Let's look at 12 films with (10-10) faces that contain tellurium. We use GPAW with PBE to calculate their surface energy, ionisation energy and minimum direct gap, and the table sums them up.

| crystal | crystal structure | film | surface energy (J/m²) | ionisation energy (eV) | minimum direct gap (eV) |
|---|---|---|---|---|---|
| Mg3Te2Se(10-10) | P6_3mc | 3.9 Å | 0.26 | 5.691 | 2.656 |
| MgTe(10-10) | wurtzite | 12.0 Å | 0.29 | 5.817 | 2.438 |
| BeTe(10-10) | wurtzite | 13.8 Å | 0.37 | 5.190 | 2.350 |
| ZnTe(10-10) | wurtzite | 3.8 Å | 0.18 | 5.427 | 2.102 |
| Mg3Cd3Te2SeS3(10-10) | P31m | 13.0 Å | 0.24 | 5.950 | 1.769 |
| Cd6TeSe2S3(10-10) | P31m | 6.5 Å | 0.27 | 5.793 | 1.765 |
| Zn3Cd3TeSe3S2(10-10) | P31m | 12.6 Å | 0.25 | 5.690 | 1.518 |
| Cd6Te5Se(10-10) | P31m | 20.8 Å | 0.18 | 5.332 | 0.971 |
| HgTe(10-10) | P3_221 | 11.0 Å | 0.13 | 5.117 | 0.903 |
| Pb3Te2Se(10-10) | P-3m1 | 7.9 Å | 0.30 | 4.688 | 0.686 |
| CdTe(10-10) | P3_221 | 9.3 Å | 0.27 | 5.067 | 0.655 |
| TlBiTe2(10-10) | R-3m | 6.6 Å | 0.32 | 4.432 | 0.194 |

When the minimum direct gap goes up, the ionisation energy mostly goes up with it. Take Mg3Te2Se(10-10) and Mg3Cd3Te2SeS3(10-10). The minimum direct gap of Mg3Te2Se(10-10) is larger, 2.656 eV against 1.769 eV, but its ionisation energy, 5.691 eV, is lower than that of Mg3Cd3Te2SeS3(10-10), 5.950 eV. Of all these crystals, TlBiTe2(10-10) shows the lowest ionisation energy at 4.432 eV, while Mg3Cd3Te2SeS3(10-10) reaches 5.950 eV, the highest ionisation energy here.